For 8 films with (110) faces that contain boron, the table gives the mean nearest-neighbour distance and band gap, as calculated with PBEsol in GPAW.

| crystal | crystal structure | film | mean nearest-neighbour distance (Å) | band gap (eV) |
|---|---|---|---|---|
| GaB2As3(110) | Cmc2_1 | 16.1 Å | 2.122 | 0.71 |
| BAs(110) | zinc blende | 6.7 Å | 2.023 | 0.36 |
| BaB6(110) | Pm-3m | 15.0 Å | 1.908 | 0.00 |
| CaB6(110) | Pm-3m | 11.7 Å | 1.847 | 0.00 |
| FeCoB(110) | Fmmm | 3.5 Å | 1.965 | 0.00 |
| SrB6(110) | Pm-3m | 14.8 Å | 1.877 | 0.00 |
| LaB6(110) | Pm-3m | 8.8 Å | 1.861 | 0.00 |
| ScTaB2(110) | Pmn2_1 | 8.4 Å | 2.067 | 0.00 |

Crystals with a larger mean nearest-neighbour distance mostly have a larger band gap as well. ScTaB2(110) and BAs(110) go against this. ScTaB2(110) has the larger mean nearest-neighbour distance (2.067 Å against 2.023 Å), yet its band gap is smaller: 0.00 eV against 0.36 eV. Of all entries, GaB2As3(110) has the largest mean nearest-neighbour distance and CaB6(110) the smallest: 2.122 Å and 1.847 Å.